For 9 films that contain antimony, the band gap and surface energy were calculated with PBEsol, using VASP. The results are given in the table below.

<table>
<tr><th>crystal</th><th>crystal structure</th><th>film</th><th>band gap (eV)</th><th>surface energy (J/m²)</th></tr>
<tr><td>NbGeSb(100)</td><td>P4/nmm</td><td>3.7 Å</td><td>0.00</td><td>1.597</td></tr>
<tr><td>AlIn2Sb2N(100)</td><td>I-4m2</td><td>8.2 Å</td><td>0.00</td><td>0.395</td></tr>
<tr><td>Al4InSb5(11-20)</td><td>R3m</td><td>6.6 Å</td><td>0.00</td><td>0.601</td></tr>
<tr><td>KNi2Sb2P2(100)</td><td>Immm</td><td>12.6 Å</td><td>0.00</td><td>0.864</td></tr>
<tr><td>Al3GaSb3P(010)</td><td>Cm</td><td>10.6 Å</td><td>0.47</td><td>0.611</td></tr>
<tr><td>AlGaIn2Sb4(11-20)</td><td>P3m1</td><td>11.2 Å</td><td>0.87</td><td>0.409</td></tr>
<tr><td>In5Sb2As3(11-20)</td><td>R3m</td><td>4.4 Å</td><td>1.30</td><td>0.390</td></tr>
<tr><td>In3SbAsP(11-20)</td><td>P3m1</td><td>4.4 Å</td><td>1.45</td><td>0.411</td></tr>
<tr><td>In2SbP(11-20)</td><td>P3m1</td><td>4.4 Å</td><td>1.56</td><td>0.372</td></tr>
</table>

The band gap and the surface energy mostly move in opposite directions. A crystal with a larger band gap usually has a lower surface energy. Compare Al3GaSb3P(010) and AlIn2Sb2N(100): the band gap is larger for Al3GaSb3P(010) (0.47 eV as opposed to 0.00 eV), yet the surface energy of Al3GaSb3P(010) is higher, at 0.611 J/m² against 0.395 J/m².